The values in the table were obtained from PBEsol calculations in Quantum ESPRESSO 7.5 and cover the gap between filled and empty levels and defect formation energy of 8 point defects in crystals that contain indium.

<table>
<tr><th>crystal</th><th>crystal structure</th><th>defect</th><th>gap between filled and empty levels (eV)</th><th>defect formation energy (eV)</th></tr>
<tr><td>InCuSe2</td><td>I-42d</td><td>Cu-on-In antisite, cell of 32 atoms</td><td>0.00</td><td>1.140</td></tr>
<tr><td>AlGaInAs3</td><td>Pm</td><td>As vacancy (site 2 of 6), cell of 23 atoms</td><td>0.00</td><td>2.921</td></tr>
<tr><td>AlGaIn2O6</td><td>R3</td><td>Ga-on-In antisite (site 1 of 2), cell of 40 atoms</td><td>2.15</td><td>-0.414</td></tr>
<tr><td>In4AsP3</td><td>Amm2</td><td>As vacancy, cell of 31 atoms</td><td>0.00</td><td>2.390</td></tr>
<tr><td>AlInCu2O4</td><td>P-3m1</td><td>In-on-Al antisite, cell of 32 atoms</td><td>0.69</td><td>3.280</td></tr>
<tr><td>GaIn2As2P</td><td>P3m1</td><td>P vacancy, cell of 23 atoms</td><td>0.00</td><td>2.256</td></tr>
<tr><td>YSc2InN4</td><td>R3m</td><td>In-on-Y antisite, cell of 32 atoms</td><td>0.84</td><td>3.799</td></tr>
<tr><td>Ga2In2AsP3</td><td>Pmm2</td><td>In-on-As antisite, cell of 32 atoms</td><td>0.03</td><td>2.113</td></tr>
</table>

Averaged over the 4 crystals that contain arsenic, the gap between filled and empty levels was 0.01 eV. For the other crystals, the mean was 0.92 eV. In this table, the gap between filled and empty levels and the defect formation energy showed no clear relation.